This table collects calculated values of Fermi velocity, net spin moment per atom and degree of spin polarisation near the Fermi level for 8 crystals of space group F-43m that contain tin. The calculations used PBEsol as implemented in VASP.

\begin{tabular}{lrrr}
\hline
crystal & mean Fermi velocity (×10⁵ m/s) & net moment per atom (μB) & degree of spin polarisation (\%) \\
\hline
MnAgPtSn & 6.3 & 1.0 & 7 \\
CoNiCuSn & 3.5 & 0.1 & 23 \\
MnNiRhSn & 4.1 & 1.1 & 31 \\
CoAg2Sn & 4.3 & 0.2 & 41 \\
Fe2PtSn & 4.0 & 1.3 & 41 \\
Co2NiSn & 1.7 & 0.7 & 69 \\
MnFeCoSn & 1.6 & 1.0 & 70 \\
Co2AgSn & 2.1 & 0.7 & 72 \\
\hline
\end{tabular}

The degree of spin polarisation near the Fermi level is highest for Co2AgSn (72 %). It is lowest for MnAgPtSn (7 %). The degree of spin polarisation near the Fermi level mostly falls as the Fermi velocity rises. One exception is CoAg2Sn. Its Fermi velocity of 4.3 ×10⁵ m/s exceeds the 3.5 ×10⁵ m/s of CoNiCuSn, but its degree of spin polarisation near the Fermi level (41 %) is higher than that of CoNiCuSn (23 %). Of the crystals in the table, 5 contain cobalt. Their degree of spin polarisation near the Fermi level averages 55 %, against 26 % for the others.